**Density of states near the Fermi level and surface energy of films with (11-20) faces that contain hafnium**

The table covers 18 films with (11-20) faces that contain hafnium. Each row gives density of states near the Fermi level and surface energy as calculated with PBEsol, using VASP.

```
crystal           crystal structure   film  DOS within 0.2 eV of the Fermi level (states/eV per atom)  surface energy (J/m²)
HfTaC2(11-20)                  R-3m  8.0 Å                                                      0.277                   3.74
Zr2Hf2C3N(11-20)               R-3m  8.2 Å                                                      0.277                   3.52
Hf4C3N(11-20)                  R-3m  8.1 Å                                                      0.282                   3.74
Hf2CrCN2(11-20)                P3m1  9.5 Å                                                      0.294                   3.10
Hf2CN(11-20)                   R-3m  8.1 Å                                                      0.340                   3.46
HfTaNbC3(11-20)                P3m1  8.0 Å                                                      0.359                   3.65
ZrHfC2(11-20)                 P-6m2  8.3 Å                                                      0.380                   3.64
HfNiSi4(11-20)                 R-3m  5.5 Å                                                      0.512                   1.68
BaHfO2(11-20)                   R3m  3.7 Å                                                      0.525                   0.20
ZrHf3N4(11-20)                 R-3m  8.0 Å                                                      0.533                   3.05
HfTiN2(11-20)                 P-6m2  7.6 Å                                                      0.613                   2.95
HfMoN2(11-20)                 P-6m2  7.4 Å                                                      0.670                   1.77
HfWN2(11-20)                  P-6m2  4.4 Å                                                      0.758                   2.82
HfBe2(11-20)                 P6/mmm  5.7 Å                                                      0.901                   2.70
Zr3Hf(11-20)                  P-6m2  7.9 Å                                                      1.029                   1.88
ScHfSi(11-20)              P6_3/mmc  4.7 Å                                                      1.243                   1.39
HfTa(11-20)                    R-3m  7.6 Å                                                      1.559                   2.19
HfTi2(11-20)                  P-6m2  7.0 Å                                                      1.850                   2.17
```

I see a tendency for the surface energy to be lower in crystals whose density of states near the Fermi level is higher. Against this tendency, HfTa(11-20) has a higher density of states near the Fermi level than BaHfO2(11-20) (1.559 states/eV per atom against 0.525 states/eV per atom) and yet a higher surface energy (2.19 J/m² against 0.20 J/m²).